**Work function and density of states near the Fermi level in films with (110) faces that contain silicon from calculations**

The table below gives the work function and density of states near the Fermi level for 9 films with (110) faces that contain silicon. All numbers come from PBEsol calculations run in the unnamed plane-wave code.

| crystal | crystal structure | film | work function (eV) | DOS within 0.2 eV of the Fermi level (states/eV per atom) |
|---|---|---|---|---|
| FeSi(110) | – | 14 Å, Fe at the surface | 5.0 | 0.401 |
| Co2Ir7Ru5Si14(110) | – | 15 Å, Co at the surface | 4.9 | 0.498 |
| WMoSi4(110) | Imma | 7.8 Å | 4.9 | 0.438 |
| Mn2FeCuPd2Si2(110) | – | 8 Å, Cu at the surface | 4.7 | 0.498 |
| MnFePdSi(110) | F-43m | 4.1 Å | 4.6 | 0.857 |
| TiTaSi4(110) | – | 8 Å, Si at the surface | 4.3 | 0.544 |
| MoSiGe(110) | I4mm | 11.5 Å | 4.3 | 0.537 |
| ThSi2(110) | I4_1/amd | 7.2 Å | 3.8 | 0.528 |
| Zr3Si(110) | P4_2/n | 7.7 Å | 3.5 | 1.062 |

Of all crystals in the table, FeSi(110) has the largest work function, at 5.0 eV. Zr3Si(110) has the smallest work function, at 3.5 eV. Crystals with a larger work function tend to have a lower density of states near the Fermi level. This is a general trend and not a strict rule. One exception can be seen when MnFePdSi(110) is compared with ThSi2(110). MnFePdSi(110) has the larger work function, 4.6 eV against 3.8 eV. But its density of states near the Fermi level is higher, 0.857 states/eV per atom against 0.528 states/eV per atom. Of the crystals in the table, 3 contain iron. Their mean work function is 4.8 eV. The mean work function of all others is 4.3 eV.